I calculated the mean nearest-neighbour distance, density and formation energy of 9 crystals of four elements with SevenNet-l3i5+D3(BJ), using SevenNet, and the table lists the results. The column of mean atomic mass needs no calculation, since the formula fixes it.

```
crystal             mean nearest-neighbour distance (Å)  density (g/cm³)  formation energy (eV/atom)  mean atomic mass (u)
BiSb3Te2Se4 (Pm)                                   2.86             6.74                      -0.239                   115
ZrHfPb2O6 (P4mm)                                   2.14             8.89                      -2.551                    78
Cs2NaLaCl6 (Fm-3m)                                 2.96             3.22                      -2.309                    64
SrLa2SnO6 (R32)                                    2.16             5.44                      -2.625                    58
AlGa3As2P2 (Cm)                                    2.38             4.36                      -0.409                    56
Ba2TiSnO6 (Fm-3m)                                  2.18             6.55                      -2.761                    54
BaSrZr2O6 (Cmmm)                                   2.24             5.68                      -3.303                    50
Sr2ZrTiO6 (Fm-3m)                                  2.15             5.15                      -3.254                    41
Y2SiGeO7 (C2/m)                                    1.79             4.29                      -2.967                    36
```

The formation energy ranges from -3.303 eV/atom for BaSrZr2O6 to -0.239 eV/atom for BiSb3Te2Se4. Where one crystal has a higher formation energy than another, its mean atomic mass is usually higher too. The tendency does not hold for AlGa3As2P2 and ZrHfPb2O6: with -0.409 eV/atom the formation energy of AlGa3As2P2 is higher than the -2.551 eV/atom of ZrHfPb2O6, while the mean atomic mass of AlGa3As2P2, 56 u, is lower than that of ZrHfPb2O6, 78 u.